**Band gaps across crystals of space group I-4**

For 18 crystals of space group I-4 the band gaps were computed with r2SCAN, using GPAW, and the results are listed below. The atomic positions and cell shapes were taken from a prior PBE relaxation. The mean atomic mass is listed for reference. It is fixed by the formula rather than computed.

```json
[
  {"crystal": "GaAuGeSe4", "mean atomic mass (u)": 94, "band gap (eV)": 0.89},
  {"crystal": "SnCO4", "mean atomic mass (u)": 32, "band gap (eV)": 3.17},
  {"crystal": "LiAlSi2N4", "mean atomic mass (u)": 18, "band gap (eV)": 3.88},
  {"crystal": "BaSrZrSnO6", "mean atomic mass (u)": 53, "band gap (eV)": 4.39},
  {"crystal": "AlGa4P5", "mean atomic mass (u)": 46, "band gap (eV)": 1.97},
  {"crystal": "Al2CdTe4", "mean atomic mass (u)": 97, "band gap (eV)": 2.10},
  {"crystal": "AlIn4Sb5", "mean atomic mass (u)": 110, "band gap (eV)": 0.20},
  {"crystal": "SnSiO4", "mean atomic mass (u)": 35, "band gap (eV)": 3.80},
  {"crystal": "In2CdTe4", "mean atomic mass (u)": 122, "band gap (eV)": 1.22},
  {"crystal": "BaSrHfSnO6", "mean atomic mass (u)": 62, "band gap (eV)": 4.53},
  {"crystal": "AlInCdTe4", "mean atomic mass (u)": 109, "band gap (eV)": 1.67},
  {"crystal": "LuYV2O8", "mean atomic mass (u)": 41, "band gap (eV)": 2.93},
  {"crystal": "AlIn4P5", "mean atomic mass (u)": 64, "band gap (eV)": 1.37},
  {"crystal": "Cu2ZnSnSe4", "mean atomic mass (u)": 78, "band gap (eV)": 0.00},
  {"crystal": "LiSiBO4", "mean atomic mass (u)": 16, "band gap (eV)": 7.20},
  {"crystal": "Al4GaP5", "mean atomic mass (u)": 33, "band gap (eV)": 1.97},
  {"crystal": "InPS4", "mean atomic mass (u)": 46, "band gap (eV)": 2.76},
  {"crystal": "LiPbBO4", "mean atomic mass (u)": 41, "band gap (eV)": 1.66}
]
```

Crystals with a larger band gap tend to have a lower mean atomic mass, though this is a tendency rather than a strict rule. The trend does not hold everywhere. BaSrHfSnO6 has a larger band gap than Al4GaP5 (4.53 eV vs. 1.97 eV), and still its mean atomic mass (62 u) is higher than that of Al4GaP5 (33 u). With band gaps of 1.67 eV and 1.66 eV, AlInCdTe4 and LiPbBO4 are very close in band gap. Their mean atomic masses, 109 u and 41 u, are not.